### Formation energy, Drude plasma energy and product of resistivity and mean free path for a set of crystals of two elements

Please find below the formation energy, Drude plasma energy and product of resistivity and mean free path of 13 crystals of two elements, which I calculated with PBEsol in VASP.

| crystal | formation energy (eV/atom) | Drude plasma energy (eV) | resistivity × mean free path (×10⁻¹⁶ Ω m²) |
|---|---|---|---|
| Pt3Ir (Cu3Au type) | 0.076 | 8.199 | 4.031 |
| PdS (NiAs type) | -0.261 | 4.495 | 14.452 |
| ZrSi2 (Fddd) | -0.668 | 5.399 | 12.896 |
| MgRh (CsCl type) | -0.385 | 6.993 | 7.716 |
| Ag2Bi (R-3m) | 0.162 | 7.301 | 11.467 |
| In5Ag (P4/mmm) | 0.002 | 9.274 | 7.873 |
| Ni2Rh (CdI2 type) | 0.073 | 6.771 | 4.619 |
| Zr2Ga (I4/mcm) | -0.509 | 4.004 | 11.996 |
| In2Ag (P4/mmm) | -0.028 | 7.363 | 11.408 |
| CaPd (CsCl type) | -0.607 | 4.754 | 16.264 |
| AgAu3 (Cmmm) | -0.038 | 8.636 | 8.656 |
| NbW4 (C2/m) | -0.055 | 7.218 | 8.894 |
| AgPt5 (P4/mmm) | 0.012 | 6.074 | 5.908 |

At 0.162 eV/atom, the formation energy of Ag2Bi is the highest in the table. That of ZrSi2, at -0.668 eV/atom, is the lowest. There is a general tendency for the product of resistivity and mean free path to be smaller where the formation energy is higher. For Ag2Bi and MgRh the tendency is reversed. The formation energy is 0.162 eV/atom for Ag2Bi and -0.385 eV/atom for MgRh, while the product of resistivity and mean free path is 11.467 ×10⁻¹⁶ Ω m² and 7.716 ×10⁻¹⁶ Ω m², so that the product of resistivity and mean free path of Ag2Bi is larger despite its higher formation energy. Of the crystals in the table, 5 contain silver. Their mean formation energy is 0.022 eV/atom, while that of the others is -0.292 eV/atom.